### Films with (11-20) faces and their ionisation energy, minimum direct gap and electron affinity

So what we're looking at is ionisation energy, minimum direct gap and electron affinity for 10 films with (11-20) faces, all calculated with PBE0@PBE in GPAW 26.7.0. We took the structures as relaxed with PBEsol and then ran the calculations on them.

| crystal | crystal structure | film | ionisation energy (eV) | minimum direct gap (eV) | electron affinity (eV) |
|---|---|---|---|---|---|
| Al2GaAs3(11-20) | P3m1 | 8.0 Å | 6.00 | 2.737 | 3.63 |
| NaTaO3(11-20) | R3c | 11.0 Å | 8.10 | 5.528 | 2.58 |
| GeTe(11-20) | R3m | 4.2 Å | 4.95 | 1.600 | 3.51 |
| NaBiTe2(11-20) | R3m | 10.5 Å | 5.71 | 2.200 | 3.56 |
| CdSe(11-20) | wurtzite | 4.3 Å | 6.86 | 3.688 | 3.17 |
| Zn3SeS2(11-20) | P3m1 | 3.9 Å | 7.15 | 4.569 | 2.58 |
| AlP(11-20) | wurtzite | 3.9 Å | 6.86 | 3.880 | 3.15 |
| Ga5In3As2N10(11-20) | – | 8 Å, As at the surface | 6.06 | 2.753 | 3.31 |
| LiInO2(11-20) | R-3m | 6.4 Å | 7.22 | 3.884 | 3.38 |
| InAlN2(11-20) | P3m1 | 8.3 Å | 6.50 | 2.793 | 3.71 |

There's a tendency here in the other direction. Where the electron affinity is larger, the minimum direct gap is usually smaller. Not every crystal fits, though. InAlN2(11-20) has an electron affinity of 3.71 eV against 3.51 eV for GeTe(11-20), but its minimum direct gap, at 2.793 eV, is larger than the 1.600 eV of GeTe(11-20).